A table of maximum atomic spin moment and substitution energy for point defects in crystals that contain nitrogen

For 13 point defects in crystals that contain nitrogen we list here the maximum atomic spin moment and substitution energy, which were obtained from calculations with PBE, carried out in VASP 6.6.1.

```
crystal       crystal structure                      defect  max. spin moment of an atom (μB)  substitution energy (eV)
CrN                      I4/mmm   S-doped, cell of 32 atoms                             2.438                      2.07
CrMo7N8                      Cm   O-doped, cell of 32 atoms                             0.733                     -1.38
BaSrCa2N2Cl2                R3m   S-doped, cell of 32 atoms                             0.208                      1.52
ScAlN2                       Cm  Mg-doped, cell of 24 atoms                             0.261                      3.37
Sc2AlInN4                  C2/m  Pb-doped, cell of 32 atoms                             0.192                      7.24
Sr3CrN3                  P6_3/m  Ni-doped, cell of 28 atoms                             0.709                      2.50
Mg3ZnN                    Pm-3m  Co-doped, cell of 35 atoms                             1.163                      1.31
Si2GeN4                      Cc  Sb-doped, cell of 28 atoms                             0.177                      3.69
RbHfCuN2                  P-4m2  Pd-doped, cell of 30 atoms                             0.276                      0.93
SrMg2N2                   P-3m1   C-doped, cell of 30 atoms                             0.284                      3.64
AlN                 zinc blende  Cd-doped, cell of 54 atoms                             0.117                      5.98
Si3N4                    P6_3/m  Se-doped, cell of 28 atoms                             0.040                      6.73
Mg3BN3                 P6_3/mmc  Zn-doped, cell of 56 atoms                             0.095                      3.64
```

Among these crystals the maximum atomic spin moment is largest for S-doped CrN, at 2.438 μB, and smallest for Se-doped Si3N4, at 0.040 μB. A tendency can be seen between the two properties, in that a larger maximum atomic spin moment usually comes with a lower substitution energy.

Compare S-doped CrN and Pd-doped RbHfCuN2. Although the maximum atomic spin moment of S-doped CrN is larger (2.438 μB against 0.276 μB), its substitution energy (2.07 eV) is higher than the 0.93 eV of Pd-doped RbHfCuN2. The 3 crystals that contain chromium have a mean maximum atomic spin moment of 1.293 μB, whereas the others average 0.281 μB.

Throughout, the defects carry no charge, and their energies are referred to the pure elements as the source and sink of atoms.